## Crystals of three elements, with calculated elastic constant C11, longitudinal speed of sound and minimum optical phonon frequency

Listed here are 11 crystals of three elements together with their elastic constant C11, longitudinal speed of sound and minimum optical phonon frequency. The values were computed with PET-MAD-S 1.6 in UPET.

```
crystal     structure  C11 (GPa)  longitudinal speed of sound (km/s)  min. optical phonon at Γ (cm⁻¹)
Ti2SiC           R-3m     271.80                               8.117                              209
TaNbB2          P-6m2     259.67                               6.022                              184
TaIrGe   half-Heusler     265.62                               4.641                              176
Hf2SiN4         I-42d     314.58                               6.171                              100
Hf3CuN4         Pm-3m     537.98                               6.248                               84
Sr2ZnPt           R3m      65.72                               3.171                               81
Al2CuAu          P3m1     127.43                               4.186                               78
Ga3P2N           P3m1     177.91                               6.225                               77
K4PCl           P-6m2      33.34                               3.545                               50
Mg4TeS3          P3m1      77.43                               5.326                               46
Sn2SN          P4/mmm     122.52                               4.487                             −281
```

The longitudinal speed of sound ranges from 3.171 km/s for Sr2ZnPt to 8.117 km/s for Ti2SiC. The data show that a higher longitudinal speed of sound is usually found alongside a higher elastic constant C11. An exception is found in TaIrGe and Ga3P2N: the elastic constant C11 of TaIrGe is higher (265.62 GPa against 177.91 GPa), but its longitudinal speed of sound of 4.641 km/s is lower than the 6.225 km/s of Ga3P2N. The phonon frequencies are listed below. Where a value is negative, the frequency is imaginary, which means the structure is not stable in this form.